This entry covers 16 films with (110) faces. Their mean nearest-neighbour distance, ionisation energy, surface energy and electron affinity come from PBE calculations run in VASP 6.6.1.

```json
[
  {"crystal": "TaAlO4(110)", "crystal structure": "I4_1md", "film": "9.2 Å", "mean nearest-neighbour distance (Å)": 1.88, "ionisation energy (eV)": 7.9, "surface energy (J/m²)": 1.00, "electron affinity (eV)": 4.924},
  {"crystal": "CsRbPtCl6(110)", "crystal structure": "F-43m", "film": "7.4 Å", "mean nearest-neighbour distance (Å)": 2.60, "ionisation energy (eV)": 6.8, "surface energy (J/m²)": 0.09, "electron affinity (eV)": 4.612},
  {"crystal": "BSb(110)", "crystal structure": "zinc blende", "film": "9.3 Å", "mean nearest-neighbour distance (Å)": 2.25, "ionisation energy (eV)": 4.7, "surface energy (J/m²)": 1.22, "electron affinity (eV)": 4.540},
  {"crystal": "PbSe(110)", "crystal structure": "rock salt", "film": "10.9 Å", "mean nearest-neighbour distance (Å)": 2.99, "ionisation energy (eV)": 4.5, "surface energy (J/m²)": 0.41, "electron affinity (eV)": 4.329},
  {"crystal": "InCuTe2(110)", "crystal structure": "I-42d", "film": "6.7 Å", "mean nearest-neighbour distance (Å)": 2.61, "ionisation energy (eV)": 4.8, "surface energy (J/m²)": 0.27, "electron affinity (eV)": 4.301},
  {"crystal": "InP(110)", "crystal structure": "zinc blende", "film": "16.8 Å", "mean nearest-neighbour distance (Å)": 2.56, "ionisation energy (eV)": 5.2, "surface energy (J/m²)": 0.58, "electron affinity (eV)": 4.290},
  {"crystal": "InAs(110)", "crystal structure": "zinc blende", "film": "10.9 Å", "mean nearest-neighbour distance (Å)": 2.66, "ionisation energy (eV)": 4.8, "surface energy (J/m²)": 0.45, "electron affinity (eV)": 4.266},
  {"crystal": "CdS(110)", "crystal structure": "zinc blende", "film": "6.3 Å", "mean nearest-neighbour distance (Å)": 2.51, "ionisation energy (eV)": 5.9, "surface energy (J/m²)": 0.38, "electron affinity (eV)": 4.130},
  {"crystal": "InCuSe2(110)", "crystal structure": "I-42d", "film": "4.2 Å", "mean nearest-neighbour distance (Å)": 2.46, "ionisation energy (eV)": 5.3, "surface energy (J/m²)": 0.26, "electron affinity (eV)": 4.061},
  {"crystal": "MgPb2Te2Se(110)", "crystal structure": "I4mm", "film": "12.6 Å", "mean nearest-neighbour distance (Å)": 2.89, "ionisation energy (eV)": 4.5, "surface energy (J/m²)": 0.12, "electron affinity (eV)": 3.912},
  {"crystal": "ZrCoSb(110)", "crystal structure": "half-Heusler", "film": "4.3 Å", "mean nearest-neighbour distance (Å)": 2.42, "ionisation energy (eV)": 3.8, "surface energy (J/m²)": 1.58, "electron affinity (eV)": 3.685},
  {"crystal": "Sc2InN3(110)", "crystal structure": "I4/mmm", "film": "4.6 Å", "mean nearest-neighbour distance (Å)": 2.18, "ionisation energy (eV)": 4.0, "surface energy (J/m²)": 0.94, "electron affinity (eV)": 3.142},
  {"crystal": "Sc2Si2O7(110)", "crystal structure": "C2/m", "film": "10.3 Å", "mean nearest-neighbour distance (Å)": 1.72, "ionisation energy (eV)": 7.2, "surface energy (J/m²)": 0.80, "electron affinity (eV)": 3.113},
  {"crystal": "NbN(110)", "crystal structure": "I4_1md", "film": "6.2 Å", "mean nearest-neighbour distance (Å)": 2.13, "ionisation energy (eV)": 2.9, "surface energy (J/m²)": 2.73, "electron affinity (eV)": 2.784},
  {"crystal": "ScAlN2(110)", "crystal structure": "P4/mmm", "film": "8.6 Å", "mean nearest-neighbour distance (Å)": 2.08, "ionisation energy (eV)": 3.7, "surface energy (J/m²)": 0.95, "electron affinity (eV)": 2.257},
  {"crystal": "LiCl(110)", "crystal structure": "rock salt", "film": "20.0 Å", "mean nearest-neighbour distance (Å)": 2.49, "ionisation energy (eV)": 6.8, "surface energy (J/m²)": 0.30, "electron affinity (eV)": 1.579}
]
```

In general, where the mean nearest-neighbour distance is larger, the surface energy is lower, with some exceptions. InAs(110) does not fit this tendency. Its mean nearest-neighbour distance is larger than that of InCuSe2(110) (2.66 Å against 2.46 Å), yet its surface energy is higher (0.45 J/m² against 0.26 J/m²).